For 12 crystals of space group I-42d that contain arsenic, transverse speed of sound, elastic constant C44 and lattice parameter a were computed at the PET-OMAD-S level using UPET and are summarized in the table.

| crystal | transverse speed of sound (km/s) | C44 (GPa) | a (Å) |
|---|---|---|---|
| BSi2As | 4.50 | 95 | 5.079 |
| CuAsN2 | 3.20 | 81 | 4.599 |
| ZnSiAs2 | 3.04 | 58 | 5.593 |
| Ga2AsP | 2.95 | 54 | 5.551 |
| Al2AsP | 3.56 | 51 | 5.572 |
| GaAlAs2 | 2.87 | 48 | 5.673 |
| ZnGeAs2 | 2.63 | 47 | 5.663 |
| In2AsP | 2.34 | 39 | 5.986 |
| MgSiAs2 | 2.55 | 38 | 5.916 |
| MgGeAs2 | 2.43 | 32 | 5.962 |
| MgSnAs2 | 2.15 | 29 | 6.086 |
| In2BiAs | 1.66 | 25 | 6.420 |

In2BiAs has the largest lattice parameter a in the table (6.420 Å), and CuAsN2 has the smallest lattice parameter a (4.599 Å). A larger lattice parameter a is mostly accompanied by a lower transverse speed of sound. For BSi2As and CuAsN2 the trend does not hold: BSi2As has the larger lattice parameter a (5.079 Å, 4.599 Å for CuAsN2), and its transverse speed of sound of 4.50 km/s is higher than the 3.20 km/s of CuAsN2. For Al2AsP 5.572 Å, Ga2AsP 5.551 Å, In2AsP 5.986 Å, where a single element is replaced by its heavier homologue, the lattice parameter a changes direction along the series. Averaged over the 3 crystals that contain magnesium, the lattice parameter a is 5.988 Å. The other crystals average 5.571 Å.